Listed below are 11 crystals that contain ruthenium together with their mean nearest-neighbour distance and density of states near the Fermi level. These quantities were computed with PW91, and the calculations were run in SIESTA 5.4.2. Of the quantities listed, the mean atomic mass alone is taken from the formula and not from the calculations.

| crystal | structure | mean nearest-neighbour distance (Å) | mean atomic mass (u) | DOS within 0.2 eV of the Fermi level (states/eV per atom) |
|---|---|---|---|---|
| AgIrRu2 | C2/m | 2.67 | 125.6 | 1.4 |
| ZrRu3 | Cu3Au type | 2.80 | 98.6 | 1.1 |
| PtRu2 | CdI2 type | 2.64 | 132.4 | 1.1 |
| IrRu2 | CdI2 type | 2.68 | 131.5 | 1.0 |
| HfRuN | P3m1 | 2.17 | 97.9 | 0.7 |
| RuSi | R-3m | 2.52 | 64.6 | 0.6 |
| Al2CoRu | I4/mmm | 2.54 | 53.5 | 0.5 |
| TiIrRu2Si4 | Pm | 2.49 | 69.3 | 0.4 |
| NiRu3Si3Ge | Pm | 2.41 | 64.8 | 0.4 |
| Ni2Ru2Si3Ge | Pm | 2.39 | 59.6 | 0.4 |
| Sr2NbRuO6 | P4/mmm | 2.14 | 46.5 | 0.2 |

The table shows a tendency for the density of states near the Fermi level to increase along with the mean atomic mass, such that crystals with a higher mean atomic mass mostly have a higher density of states near the Fermi level. A counterexample is provided by TiIrRu2Si4 and RuSi. With a mean atomic mass of 69.3 u, TiIrRu2Si4 exceeds the 64.6 u of RuSi in this respect, yet its density of states near the Fermi level is lower: 0.4 states/eV per atom, as opposed to 0.6 states/eV per atom for RuSi. Another exception concerns NiRu3Si3Ge, whose mean atomic mass of 64.8 u is higher than the 53.5 u of Al2CoRu, while its density of states near the Fermi level of 0.4 states/eV per atom is nonetheless lower than the 0.5 states/eV per atom of Al2CoRu.